For 7 crystals that contain zinc, the effective electron mass and band gap given below were obtained from vdW-DF-cx calculations performed in VASP 6.6.1. Structural relaxation preceded the calculations and was carried out with r2SCAN.

| crystal | electron mass (mₑ) | band gap (eV) |
|---|---|---|
| Zn4HgTe5 (I-4) | 0.05 | 0.695 |
| Zn2AlAgTe4 (I-42m) | 0.09 | 1.018 |
| Zn2TeSe (I-42d) | 0.08 | 1.094 |
| ZnBeS2 (I-42d) | 0.40 | 3.107 |
| MgZn3F8 (Immm) | 0.47 | 4.148 |
| MgZnF4 (I4_1md) | 0.50 | 4.770 |
| Mg3ZnF8 (Immm) | 0.54 | 5.649 |

The effective electron mass of Mg3ZnF8, 0.54 mₑ, is the largest effective electron mass in the set. At the other end lies Zn4HgTe5, with 0.05 mₑ. For the majority of entries, a larger effective electron mass is accompanied by a larger band gap. The tendency does not hold for Zn2AlAgTe4 relative to Zn2TeSe: with 0.09 mₑ against 0.08 mₑ, Zn2AlAgTe4 has the larger effective electron mass, but its band gap of 1.018 eV is smaller than that of Zn2TeSe, 1.094 eV. Separating the 3 crystals that contain tellurium from the others gives mean effective electron mass values of 0.07 mₑ and 0.48 mₑ, respectively.